Substitution energy and density of states near the Fermi level of arsenic-doped crystals

I calculated the substitution energy and density of states near the Fermi level of 20 arsenic-doped crystals with PBE+D3(BJ) in VASP 6.6.1, and the results are in the table below.

```
crystal      crystal structure                      defect  substitution energy (eV)  DOS within 0.4 eV of the Fermi level (states/eV per atom)
TiMoSeS3                  P3m1  As-doped, cell of 24 atoms                       2.2                                                      0.360
Pt4Te3Se3S2               P3m1  As-doped, cell of 36 atoms                      -0.2                                                      0.299
ZrTiTe2Se2                  Pm  As-doped, cell of 24 atoms                       1.3                                                      0.353
WTe2                    Pmn2_1  As-doped, cell of 24 atoms                       0.3                                                      0.297
HfTeSe                    P3m1  As-doped, cell of 27 atoms                       1.4                                                      0.215
P                         Cmce  As-doped, cell of 24 atoms                       0.2                                                      0.075
NbSeS                    P-3m1  As-doped, cell of 24 atoms                       1.7                                                      0.725
Sn2TeSeS2                 P3m1  As-doped, cell of 24 atoms                       0.6                                                      0.255
Hf2Te2SeS                 P3m1  As-doped, cell of 24 atoms                       2.0                                                      0.223
TiS2                 CdI2 type  As-doped, cell of 27 atoms                       2.0                                                      0.298
TaSe2                 P6_3/mmc  As-doped, cell of 36 atoms                       1.0                                                      0.527
TaSnSe2S2                   Pm  As-doped, cell of 24 atoms                       1.5                                                      0.299
Nb2SeS3                   P3m1  As-doped, cell of 24 atoms                       1.5                                                      0.699
Nb4Se5S3                  P3m1  As-doped, cell of 36 atoms                       1.5                                                      0.718
ZrTeSe                   P-3m1  As-doped, cell of 24 atoms                       1.5                                                      0.280
VSeS                    P6_3mc  As-doped, cell of 24 atoms                       1.5                                                      0.650
Ti4Se7S                     Pm  As-doped, cell of 48 atoms                       1.2                                                      0.423
Ti4Te3Se3S2               P3m1  As-doped, cell of 36 atoms                       1.1                                                      0.679
ZrTiSe2S2                   Pm  As-doped, cell of 24 atoms                       2.2                                                      0.255
TaSnSe4                  P-3m1  As-doped, cell of 24 atoms                       1.3                                                      0.386
```

In this table, the density of states near the Fermi level and the substitution energy are not related in any clear way. On average, the density of states near the Fermi level is 0.714 states/eV per atom for the 3 crystals that contain niobium and 0.346 states/eV per atom for the remaining ones. All defects here are neutral. Their energies refer to atoms exchanged with the pure elements.